A table of density of states near the Fermi level and work function for films that contain silicon

The values in the table below are the density of states near the Fermi level and work function of 9 films that contain silicon, calculated with r2SCAN using VASP. For the structures, I took the ones previously relaxed with PBE.

| crystal | crystal structure | film | DOS within 0.2 eV of the Fermi level (states/eV per atom) | work function (eV) |
|---|---|---|---|---|
| Zr2SiGe(010) | P2_1/m | 3.9 Å | 0.55 | 3.917 |
| TaNiSi2(100) | Pmn2_1 | 4.1 Å | 0.53 | 4.413 |
| Ti2SiGe3(100) | C2 | 8.7 Å | 0.50 | 4.296 |
| CoNiSiGe(010) | Pmc2_1 | 5.9 Å | 0.49 | 4.287 |
| Co3NiSi4(001) | P2_1 | 8.9 Å | 0.48 | 4.731 |
| Pd2SiGe(010) | Pmn2_1 | 11.6 Å | 0.46 | 4.769 |
| NiPdSiGe(010) | Pmn2_1 | 17.2 Å | 0.40 | 4.850 |
| PdSi(001) | P2_13 | 9.8 Å | 0.36 | 4.647 |
| Ni3Pd2PtSi3(010) | Amm2 | 21.3 Å | 0.27 | 4.765 |

The work function and the density of states near the Fermi level broadly run against each other here, so that a larger work function usually comes with a lower density of states near the Fermi level. Not every pair fits, though. TaNiSi2(100) has a work function of 4.413 eV and CoNiSiGe(010) one of 4.287 eV, so TaNiSi2(100) is the one with the larger work function, and still its density of states near the Fermi level of 0.53 states/eV per atom is higher than the 0.49 states/eV per atom of CoNiSiGe(010). A similar work function does not guarantee a similar density of states near the Fermi level: Co3NiSi4(001) and Ni3Pd2PtSi3(010) have work functions of 4.731 eV and 4.765 eV but densities of states near the Fermi level of 0.48 states/eV per atom and 0.27 states/eV per atom.